### Maximum shift of a host atom, outward shift of the neighbours and defect formation energy of zinc vacancies in crystals that contain sulfur

We calculated the maximum shift of a host atom, outward shift of the neighbours and defect formation energy of 10 zinc vacancies in crystals that contain sulfur with PET-OMat-S, running the calculations in UPET 0.3.1. The table gathers the results.

```
crystal      crystal structure                                                                  defect  max. shift of a host atom (Å)  mean outward shift of neighbours (Å)  defect formation energy (eV)
Zn5Be2Se3S4                R3m                              Zn vacancy (site 4 of 5), cell of 55 atoms                          0.175                                 -0.15                           2.5
Zn6TeSe3S2                  Pm                              Zn vacancy (site 1 of 6), cell of 23 atoms                          0.204                                 -0.09                           2.6
Zn3TeSeS                  P3m1                     Zn vacancy (next to 1 S and 3 Se), cell of 35 atoms                          0.156                                 -0.04                           2.8
Zn2SeS                    P3m1                              Zn vacancy (site 2 of 6), cell of 35 atoms                          0.100                                  0.04                           3.6
Zn5CdSe3S3                P3m1                              Zn vacancy (site 3 of 5), cell of 35 atoms                          0.144                                  0.09                           3.6
CdZnS2                    P3m1                                            Zn vacancy, cell of 35 atoms                          0.229                                  0.02                           3.8
Mg3Zn3SeS5                P3m1                              Zn vacancy (next to 4 S), cell of 35 atoms                          0.101                                  0.04                           3.9
MgZn2S3                    R3m                              Zn vacancy (site 2 of 4), cell of 35 atoms                          0.113                                  0.06                           4.0
ZnS                   wurtzite  Zn vacancy, −0.5% biaxial strain in the (0001) plane, cell of 35 atoms                          0.051                                 -0.03                           4.0
MgZnCdS3                  P3m1                                            Zn vacancy, cell of 23 atoms                          0.171                                  0.11                           4.0
```

- As a rough rule, crystals with a higher defect formation energy also tend to have a larger outward shift of the neighbours.
- The trend breaks for the Zn vacancy in ZnS and the Zn vacancy in Zn5CdSe3S3: the Zn vacancy in ZnS has a higher defect formation energy (4.0 eV, against 3.6 eV for the Zn vacancy in Zn5CdSe3S3), but the outward shift of the neighbours of the Zn vacancy in ZnS is smaller, at -0.03 Å against 0.09 Å.
- If we take only the crystals that contain cadmium, there are 3 of them, and their mean outward shift of the neighbours is 0.07 Å. The remaining ones come to -0.02 Å.

These are neutral defects. Their energies are for exchanging atoms with the pure elements.